This page gives calculated minimum direct gap and formation energy for 9 crystals of two elements. The calculations were done in VASP at the TPSS level.

| crystal | structure | minimum direct gap (eV) | formation energy (eV/atom) |
|---|---|---|---|
| La2O3 | P-3m1 | 4.114 | -3.47 |
| TiO2 | P4_2/mnm | 1.883 | -3.05 |
| MgS | P6_3mc | 3.622 | -1.50 |
| BN | wurtzite | 8.466 | -1.19 |
| Si3N4 | I-43d | 4.297 | -1.08 |
| Ca2Sn | antifluorite | 0.691 | -0.64 |
| SiC | zinc blende | 4.491 | -0.37 |
| CO2 | Fd-3m | 3.970 | -0.21 |
| Ge3N4 | I-43d | 1.487 | 0.06 |

The largest minimum direct gap in the table belongs to BN (8.466 eV), the smallest minimum direct gap to Ca2Sn (0.691 eV). The minimum direct gap and the formation energy show no obvious trend against each other in this set.